## Effective electron mass, Grüneisen parameter and Debye temperature for a set of crystals that contain yttrium

The following table covers 9 crystals that contain yttrium. The effective electron mass, Grüneisen parameter and Debye temperature given there were calculated in VASP 6.6.1 with PBEsol.

| crystal | electron mass (mₑ) | Grüneisen parameter at 300 K | elastic Debye temperature (K) |
|---|---|---|---|
| YPtSb (half-Heusler) | 0.05 | 1.8 | 273 |
| YScGaN3 (P3m1) | 0.35 | 2.2 | 545 |
| KYSe2 (R-3m) | 0.51 | 1.4 | 264 |
| YTaO4 (I4_1/amd) | 0.59 | 0.6 | 355 |
| YIn2Cu3O6 (C2/m) | 0.62 | 0.3 | 330 |
| Y2Tl2Te3S (Cm) | 0.73 | 1.5 | 190 |
| YTlS2 (R-3m) | 1.04 | 1.7 | 252 |
| Y2Tl2TeS3 (Cm) | 1.07 | 1.7 | 220 |
| YSc3Pt4Sb4 (P-43m) | 1.14 | 1.8 | 294 |

Of the crystals in the table, YScGaN3 has the largest Grüneisen parameter, at 2.2, and YIn2Cu3O6 has the smallest Grüneisen parameter, at 0.3. In this table, the Grüneisen parameter and the Debye temperature do not appear to be related in any clear way.